For 14 crystals that contain zirconium, the Fermi velocity and density of states near the Fermi level were calculated with PBEsol using FLEUR, and the results are collected in the table below. The geometries used here were obtained from an earlier relaxation with r2SCAN. The mean atomic mass is derived from the formula alone and is included for reference.

\begin{tabular}{lrrrr}
\hline
crystal & structure & mean Fermi velocity (×10⁵ m/s) & DOS within 0.2 eV of the Fermi level (states/eV per atom) & mean atomic mass (u) \\
\hline
LuYZrTa & Pmm2 & 2.40 & 1.068 & 134.01 \\
Zr3Sn & I4/mmm & 3.15 & 1.046 & 98.10 \\
ZrWC & P3m1 & 2.07 & 0.549 & 95.69 \\
ZrCu & Cmcm & 2.39 & 0.972 & 77.39 \\
ZrCu & CsCl type & 2.92 & 1.404 & 77.39 \\
ZrNbNi2 & Pm & 1.88 & 1.092 & 75.38 \\
MgZr3 & I4/mmm & 2.51 & 0.831 & 74.49 \\
LuZrN2 & R-3m & 8.22 & 0.238 & 73.55 \\
ZrMoCN & R3m & 4.90 & 0.383 & 53.30 \\
ZrNbCN & R3m & 6.56 & 0.337 & 52.54 \\
YZrN2 & R-3m & 8.21 & 0.239 & 52.04 \\
ZrVN2 & P4/mmm & 4.16 & 0.815 & 42.55 \\
ZrTiCN & P4/mmm & 6.12 & 0.330 & 41.28 \\
ZrTiC2 & R-3m & 5.37 & 0.158 & 40.78 \\
\hline
\end{tabular}

On the whole, the density of states near the Fermi level tends to fall as the Fermi velocity rises. The tendency does not hold for Zr3Sn and ZrWC. The Fermi velocity is 3.15 ×10⁵ m/s for Zr3Sn and 2.07 ×10⁵ m/s for ZrWC, while the density of states near the Fermi level is 1.046 states/eV per atom and 0.549 states/eV per atom respectively, so the density of states near the Fermi level of Zr3Sn is higher.